This table covers 9 films with (11-20) faces. Its columns give the ionisation energy, minimum direct gap and electron affinity. The numbers come from PBE0@PBE calculations run in GPAW. The structures used here were not relaxed with the same method. They were relaxed beforehand with PBEsol.

```
crystal           crystal structure    film  ionisation energy (eV)  minimum direct gap (eV)  electron affinity (eV)
MgGeSe3(11-20)                  R3c  13.2 Å                     6.9                    1.918                   4.948
GaInS3(11-20)                   R3c   9.5 Å                     7.5                    2.638                   4.868
AlGa2AsP2(11-20)               P3m1   5.9 Å                     6.2                    1.862                   4.499
AlInAs2(11-20)                  R3m   8.3 Å                     5.9                    2.607                   3.445
GaN(11-20)                 wurtzite   8.0 Å                     7.1                    3.717                   3.359
MgGeN2(11-20)                  P3m1  12.8 Å                     6.0                    2.632                   3.337
Cd2PI(11-20)                   P3m1   6.5 Å                     6.2                    2.977                   3.209
MgZnO2(11-20)                  R-3m   6.0 Å                     6.7                    3.512                   3.175
GaAlN2(11-20)                  P3m1   7.9 Å                     7.0                    4.141                   2.815
```

The minimum direct gap and the electron affinity tend to move in opposite directions. Where the minimum direct gap is larger, the electron affinity is usually smaller. A few crystals may not follow this. Take GaInS3(11-20) and AlInAs2(11-20) as a counterexample. Their minimum direct gap values are 2.638 eV and 2.607 eV. Their electron affinity values are 4.868 eV and 3.445 eV. So GaInS3(11-20) has the larger minimum direct gap, but its electron affinity is larger. Let us start with the electron affinity. MgGeSe3(11-20) has the largest electron affinity in the table, at 4.948 eV. GaAlN2(11-20) has the smallest, at 2.815 eV.